## Crystals that contain gallium: Debye temperature, maximum zone-centre phonon frequency without LO shift and estimated Vickers hardness

The table below covers 10 crystals that contain gallium. For each one it gives the Debye temperature, maximum zone-centre phonon frequency without LO shift and estimated Vickers hardness as I computed them with PET-OMat-S in UPET.

```
crystal	elastic Debye temperature (K)	max. phonon at Γ, no LO shift (cm⁻¹)	estimated Vickers hardness (GPa)
GaIn4Sb3P2 (R3m)	218.99	320.5	3.3
Ga5InSb3P3 (Cm)	287.31	330.2	4.9
Ga2InSbP2 (I-4m2)	297.74	315.2	5.0
AlGa2SbAs2 (I-4m2)	300.25	345.8	5.1
GaIn2P3 (P3m1)	317.88	344.8	5.2
Ga4SbAs2P (Cm)	310.60	329.8	5.6
Ga3P2N (P3m1)	432.90	548.7	7.8
AlGa2PN2 (I-4m2)	544.51	589.6	10.6
Ga6AsN5 (Cm)	500.04	623.3	11.3
GaB4P5 (Cm)	786.68	744.8	16.4
```

GaB4P5 has the highest Debye temperature in the table at 786.68 K, and GaIn4Sb3P2 has the lowest Debye temperature at 218.99 K. The estimated Vickers hardness and the Debye temperature follow each other fairly well: a higher estimated Vickers hardness mostly means a higher Debye temperature, with some exceptions. I'd point to Ga4SbAs2P and GaIn2P3 as one exception. The estimated Vickers hardness is 5.6 GPa for Ga4SbAs2P and 5.2 GPa for GaIn2P3, while the Debye temperature is 310.60 K for Ga4SbAs2P and 317.88 K for GaIn2P3, so the Debye temperature of Ga4SbAs2P is lower despite its higher estimated Vickers hardness. The 5 crystals that contain antimony have a mean Debye temperature of 282.98 K, the others one of 516.40 K. I should add that a calculation like this does not show whether all of these crystals can be made, and some exist only on paper.